The table lists the formation energy, volume per atom and density of 14 crystals of three elements, calculated with vdW-DF3-opt2 in Quantum ESPRESSO. Mean atomic masses are taken from the formulas, while all other values are calculated.

| crystal | formation energy (eV/atom) | mean atomic mass (u) | volume per atom (Å³) | density (g/cm³) |
|---|---|---|---|---|
| WSiC2 (Pmc2_1) | 0.304 | 59.0 | 11.138 | 8.8 |
| AlCu5Au2 (I4/mmm) | -0.105 | 92.3 | 13.368 | 11.5 |
| Cu3Au2Sn (C2) | -0.003 | 117.2 | 15.425 | 12.6 |
| Ti3NbGe2 (I4mm) | -0.587 | 63.6 | 16.045 | 6.6 |
| AgPd2Sn (P4/mmm) | -0.304 | 109.9 | 16.990 | 10.7 |
| AgAu2Sn (P4/mmm) | -0.086 | 155.1 | 19.242 | 13.4 |
| GaAuS2 (I-42d) | -0.423 | 82.7 | 21.332 | 6.4 |
| InAuSn (I4/mmm) | -0.087 | 143.5 | 23.340 | 10.2 |
| Li2GeSe3 (Cm) | -0.673 | 53.9 | 23.612 | 3.8 |
| MgSiAs2 (I-42d) | -0.309 | 50.6 | 23.796 | 3.5 |
| MgAl2Se4 (R-3m) | -0.982 | 56.3 | 24.175 | 3.9 |
| KGaS2 (I-42d) | -1.120 | 43.2 | 24.637 | 2.9 |
| MgGeAs2 (I-42d) | -0.258 | 61.7 | 25.119 | 4.1 |
| CaSn3Se4 (Pm-3m) | -0.910 | 89.0 | 26.835 | 5.5 |

The largest volume per atom in the table belongs to CaSn3Se4 (26.835 Å³), the smallest to WSiC2 (11.138 Å³). As a tendency, density and volume per atom move in opposite directions across these crystals. The tendency does not hold for AgAu2Sn and WSiC2. With 13.4 g/cm³ against 8.8 g/cm³, AgAu2Sn leads in density, while its volume per atom of 19.242 Å³ is larger than the 11.138 Å³ of WSiC2. The higher density of AgAu2Sn compared with WSiC2 comes from its mean atomic mass, 155.1 u against 59.0 u. Its volume per atom is larger, but in the ratio of mean atomic mass to volume per atom the mass difference dominates. The 3 crystals that contain selenium have a mean volume per atom of 24.874 Å³, the others a mean of 19.130 Å³.